For each of 9 crystals that contain hydrogen, the effective electron mass, mean nearest-neighbour distance, Young's modulus and static permittivity were calculated with PBEsol, using VASP, and are entered in the table.

| crystal | structure | electron mass (mₑ) | mean nearest-neighbour distance (Å) | Young's modulus (GPa) | static relative permittivity |
|---|---|---|---|---|---|
| CsH | rock salt | 0.434 | 3.131 | 18.17 | 9.75 |
| K6ZnCdH10 | I-42m | 0.590 | 2.155 | 29.76 | 8.84 |
| Mg3H2Cl4 | I4/mmm | 0.646 | 2.132 | 37.86 | 8.89 |
| K2ZnH4 | I4/mmm | 0.357 | 2.086 | 43.29 | 29.90 |
| CsKNaAlH6 | F-43m | 0.384 | 2.072 | 49.78 | 9.29 |
| SrPH | R3m | 0.370 | 1.860 | 62.23 | 13.33 |
| AlGaH6 | Imma | 0.368 | 1.730 | 68.98 | 13.08 |
| CsKB6H6 | F-43m | 0.858 | 1.503 | 14.98 | 6.31 |
| Na2GaH4ClO4 | P4/nmm | 0.436 | 1.394 | 42.22 | 6.28 |

The effective electron mass broadly runs against the Young's modulus: a higher Young's modulus usually comes with a smaller effective electron mass. Compare Mg3H2Cl4 with CsH: Mg3H2Cl4 has the higher Young's modulus (37.86 GPa against 18.17 GPa) but the larger effective electron mass (0.646 mₑ against 0.434 mₑ). Of all entries, AlGaH6 shows the highest Young's modulus (68.98 GPa) and CsKB6H6 the lowest (14.98 GPa). Taking only the 3 crystals that contain caesium gives a mean Young's modulus of 27.64 GPa. All other entries give 47.39 GPa.